We calculated formation energy, mean nearest-neighbour distance and density for 12 crystals of space group Pm-3m with AM05, using VASP 6.6.1. The table gives the results. Unlike the other columns, the mean atomic mass comes from the formula alone.

| crystal | mean atomic mass (u) | formation energy (eV/atom) | mean nearest-neighbour distance (Å) | density (g/cm³) |
|---|---|---|---|---|
| Hf3TiN4 | 79.92 | −1.85 | 2.2154 | 12.206 |
| TiPd3Si8 | 49.32 | −0.21 | 2.4996 | 5.073 |
| SnPb3Se4 | 132.02 | −0.50 | 3.0438 | 7.774 |
| Pb4Se3S | 137.22 | −0.53 | 3.0340 | 8.159 |
| Sn4Se3S | 92.98 | −0.42 | 2.9550 | 5.983 |
| Hg4Se3S | 133.92 | −0.05 | 2.8195 | 9.922 |
| Pd3RuSi8 | 53.75 | −0.37 | 2.4398 | 5.826 |
| Al3InSe4 | 63.96 | −0.35 | 2.7618 | 5.042 |
| Zr3TiN4 | 47.20 | −1.81 | 2.2413 | 6.961 |
| Ge4Se3S | 69.94 | −0.21 | 2.7595 | 5.527 |
| NiPd3Si8 | 50.22 | −0.34 | 2.3890 | 5.535 |
| CoPd3Si8 | 50.24 | −0.39 | 2.3609 | 5.664 |

SnPb3Se4 has the largest mean nearest-neighbour distance in the table, 3.0438 Å. The smallest mean nearest-neighbour distance, 2.2154 Å, belongs to Hf3TiN4. A higher mean atomic mass generally goes with a larger mean nearest-neighbour distance in this set. An exception: the mean atomic mass of Hf3TiN4 is higher than that of TiPd3Si8 (79.92 u against 49.32 u), whereas its mean nearest-neighbour distance is smaller (2.2154 Å against 2.4996 Å).